Below are calculated Poisson's ratio and shear modulus for 14 crystals that contain carbon. The values come from SevenNet-l3i5 calculations run in SevenNet 0.13.0.

| crystal | Poisson's ratio | shear modulus (GPa) |
|---|---|---|
| V4CN3 (Pm-3m) | 0.401 | 67.4 |
| Ta2W3C2N3 (Pm) | 0.331 | 134.1 |
| TaNbC2 (Pmma) | 0.294 | 148.0 |
| ZrSi7C8 (R3m) | 0.365 | 55.1 |
| NbVC2 (P-6m2) | 0.373 | 68.0 |
| GaW3C (Pm-3m) | 0.402 | 48.5 |
| Zn2Fe3Co3C2 (P4mm) | 0.374 | 52.4 |
| TaVSiC (R3m) | 0.350 | 63.1 |
| Ta4CN3 (Pm-3m) | 0.394 | 79.0 |
| TaNb2Si9C12 (P31m) | 0.298 | 89.9 |
| Ta3Mo3C2N (P3) | 0.351 | 82.2 |
| Zr3SiC4 (P-43m) | 0.376 | 37.8 |
| ZrNb3C2N2 (P-3m1) | 0.286 | 142.9 |
| Si7SnC8 (P3m1) | 0.259 | 116.1 |

GaW3C has the highest Poisson's ratio in the table (0.402), and Si7SnC8 has the lowest Poisson's ratio (0.259). Where the shear modulus is higher, the Poisson's ratio is usually lower. Ta4CN3 and ZrSi7C8 do not follow this: Ta4CN3 has the higher shear modulus (79.0 GPa against 55.1 GPa), but its Poisson's ratio is higher (0.394 against 0.365). V4CN3 and Zn2Fe3Co3C2 also depart from the trend. The shear modulus of V4CN3 is higher, 67.4 GPa compared with 52.4 GPa, but its Poisson's ratio of 0.401 is higher than the 0.374 of Zn2Fe3Co3C2. Averaged over the 4 crystals that contain niobium, the Poisson's ratio is 0.313, against 0.360 for the rest.